**Outward shift of the neighbours, maximum atomic spin moment and maximum shift of a host atom of chromium vacancies from calculation**

Here I collect 13 chromium vacancies and give their outward shift of the neighbours, maximum atomic spin moment and maximum shift of a host atom, each calculated with PBE using VASP 6.6.1.

| crystal | crystal structure | defect | mean outward shift of neighbours (Å) | max. spin moment of an atom (μB) | max. shift of a host atom (Å) |
|---|---|---|---|---|---|
| CrFeO3 | R-3 | Cr vacancy, cell of 39 atoms | 0.187 | 3.80 | 0.3 |
| Cr2Se3 | R-3 | Cr vacancy (site 1 of 3), cell of 29 atoms | 0.002 | 3.09 | 0.2 |
| ZnCr2Se4 | spinel | Cr vacancy, cell of 27 atoms | 0.043 | 2.94 | 0.1 |
| Cr2HgS4 | spinel | Cr vacancy, cell of 27 atoms | 0.140 | 2.89 | 0.2 |
| MgCr2O4 | I4_1/amd | Cr vacancy, cell of 27 atoms | 0.187 | 2.71 | 0.3 |
| ZnCr2O4 | I4_1/amd | Cr vacancy, cell of 27 atoms | 0.180 | 2.71 | 0.3 |
| KCrS2 | R-3m | Cr vacancy, cell of 27 atoms | 0.267 | 2.66 | 0.3 |
| TaCrO4 | Cmmm | Cr vacancy, −3% biaxial strain in the (001) plane, cell of 23 atoms | 0.194 | 2.54 | 0.3 |
| CrAuO2 | R-3m | Cr vacancy, cell of 27 atoms | 0.241 | 2.50 | 0.3 |
| MnCrO4 | Cmmm | Cr vacancy, cell of 23 atoms | 0.130 | 2.37 | 0.2 |
| ZrHfCrN3 | P3m1 | Cr vacancy, cell of 23 atoms | 0.094 | 1.92 | 0.1 |
| CrO2 | P4_2/mnm | Cr vacancy, cell of 23 atoms | 0.177 | 1.91 | 0.2 |
| Sr2VCrO6 | Fm-3m | Cr vacancy, cell of 39 atoms | 0.185 | 1.78 | 0.3 |

Of all the crystals here, the Cr vacancy in KCrS2 has the largest outward shift of the neighbours (0.267 Å), while the Cr vacancy in Cr2Se3 has the smallest (0.002 Å). On the whole, the maximum shift of a host atom is larger where the outward shift of the neighbours is larger, though not in every case. Compare the Cr vacancy in ZrHfCrN3 with the Cr vacancy in Cr2Se3. Although the Cr vacancy in ZrHfCrN3 has the larger outward shift of the neighbours, 0.094 Å against 0.002 Å, its maximum shift of a host atom of 0.1 Å is smaller than that of the Cr vacancy in Cr2Se3, 0.2 Å. Of the crystals in the table, 8 contain oxygen. Their mean outward shift of the neighbours is 0.185 Å, while the others average 0.109 Å.